### Calculated change in volume per atom, maximum gap near the Fermi level and maximum atomic spin moment of point defects in crystals that contain molybdenum

For 7 point defects in crystals that contain molybdenum, the table gives the change in volume per atom, maximum gap near the Fermi level and maximum atomic spin moment, all calculated in the unnamed code at the PBEsol level.

```
crystal    crystal structure                      defect  change in volume (%)  max. gap near the Fermi level (eV)  max. spin moment of an atom (μB)
AgMo2BiO8                I-4   V-doped, cell of 24 atoms                  -2.7                                 2.2                              0.22
SrMoO4                I4_1/a  Ti-doped, cell of 24 atoms                  -0.1                                 3.3                              0.39
BaMoO4                I4_1/a  Ti-doped, cell of 24 atoms                   0.1                                 3.5                              0.42
Sr2ZnMoO6               I4/m  Ta-doped, cell of 40 atoms                   0.4                                 2.1                              0.08
Zr2WMoO10                 Cm                       10% N                   1.4                                 0.4                              0.40
MgMoO4                  C2/m   P-doped, cell of 48 atoms                   4.5                                 1.6                              0.36
CaMo2PbO8                I-4                    12.5% Cl                  10.0                                 2.1                              0.37
```

The change in volume per atom ranges from -2.7 % for V-doped AgMo2BiO8 up to 10.0 % for CaMo2PbO8 with 12.5% Cl. Crystals with a larger change in volume per atom tend to have a smaller maximum gap near the Fermi level. Not every pair fits. The change in volume per atom of Ti-doped BaMoO4 is larger than that of V-doped AgMo2BiO8 (0.1 % against -2.7 %), and still the maximum gap near the Fermi level of Ti-doped BaMoO4 is larger (3.5 eV against 2.2 eV).